Density and effective electron mass in crystals that contain selenium

For 9 crystals that contain selenium, the table gives the density and effective electron mass as calculated with WC in GPAW 26.7.0. Unlike the other columns, the mean atomic mass is not a calculated result but follows from the formula.

```
crystal	density (g/cm³)	mean atomic mass (u)	electron mass (mₑ)
LiGaSe2 (I-42d)	4.177	58.7	0.23
CaSe (CsCl type)	4.238	59.5	0.45
SiSe2 (I-42d)	4.069	62.0	0.49
GaCu2BSe4 (I-4)	5.686	65.4	0.10
InCu2BSe4 (I-4)	5.833	71.1	0.07
CsAlSe2 (Fd-3m)	3.441	79.5	0.17
RuTeSe (Pmn2_1)	8.408	102.5	0.75
MgPbTeSe (P3m1)	5.317	109.5	0.40
OsTeSe (Pmn2_1)	10.726	132.3	0.38
```

The effective electron mass is largest for RuTeSe and smallest for InCu2BSe4: 0.75 mₑ against 0.07 mₑ. We see no clear link between the effective electron mass and the mean atomic mass here. Splitting the table, we find a mean effective electron mass of 0.51 mₑ among the 3 crystals that contain tellurium and 0.25 mₑ among the remaining ones.